The table lists elastic constant C11, basal-plane lattice thermal conductivity at 300 K, Poisson's ratio and elastic constant C12 for 7 crystals of space group R3m that contain tellurium, all calculated with PET-OMAD-S in UPET.

\begin{tabular}{lrrrr}
\hline
crystal & C11 (GPa) & basal-plane lattice thermal conductivity at 300 K (W/(m K)) & Poisson's ratio & C12 (GPa) \\
\hline
Mg2Cd2HgTe5 & 57 & 2 & 0.37 & 30.90 \\
Mg2BeCd2Te5 & 59 & 4 & 0.34 & 29.78 \\
Mg2ZnCd2Te5 & 60 & 5 & 0.35 & 30.29 \\
Cd2TeS & 71 & 4 & 0.37 & 36.19 \\
GeTe & 88 & 6 & 0.22 & 20.10 \\
Zn5Te2Se3 & 95 & 11 & 0.31 & 38.82 \\
Zn2TeS & 100 & 10 & 0.31 & 38.35 \\
\hline
\end{tabular}

On average, the Poisson's ratio is 0.36 for the 4 crystals that contain cadmium and 0.28 for the others. A tendency is clear: where the basal-plane lattice thermal conductivity at 300 K is higher, the Poisson's ratio is mostly lower. Against the trend, the Poisson's ratio of Zn5Te2Se3 (0.31) is higher than that of GeTe (0.22), even though the basal-plane lattice thermal conductivity at 300 K of Zn5Te2Se3 is higher, 11 W/(m K) against 6 W/(m K).